# Work function and density of states near the Fermi level across films with (0001) faces

Below are 11 films with (0001) faces. For each, work function and density of states near the Fermi level were computed with LDA in GPAW. The geometries come from an earlier relaxation with PBEsol.

\begin{tabular}{lrrrr}
\hline
crystal & crystal structure & film & work function (eV) & DOS within 0.2 eV of the Fermi level (states/eV per atom) \\
\hline
Lu(0001) & hcp & 8.0 Å & 3.6 & 2.010 \\
La2Al3Au3(0001) & – & 9 Å, Au at the surface & 3.8 & 0.651 \\
Pb(0001) & – & 15 Å, Pb at the surface & 4.1 & 0.663 \\
MgCd3(0001) & P6\_3/mmc & 7.5 Å & 4.3 & 0.465 \\
Co(0001) & hcp & 11.9 Å & 4.3 & 0.932 \\
Ga2InAu2(0001) & – & 13 Å, Ga at the surface & 4.4 & 0.355 \\
Sb(0001) & – & 15 Å, Sb at the surface & 4.5 & 0.115 \\
LiAu2Hg(0001) & – & 7 Å, Au at the surface & 4.6 & 0.354 \\
AlCu6Sn(0001) & – & 8 Å, Al at the surface & 5.0 & 0.468 \\
TaCo3(0001) & R-3m & 4.1 Å & 5.1 & 1.800 \\
GaMo6Sn(0001) & – & 9 Å, Ga at the surface & 5.1 & 0.742 \\
\hline
\end{tabular}

No clear link between density of states near the Fermi level and work function appears here.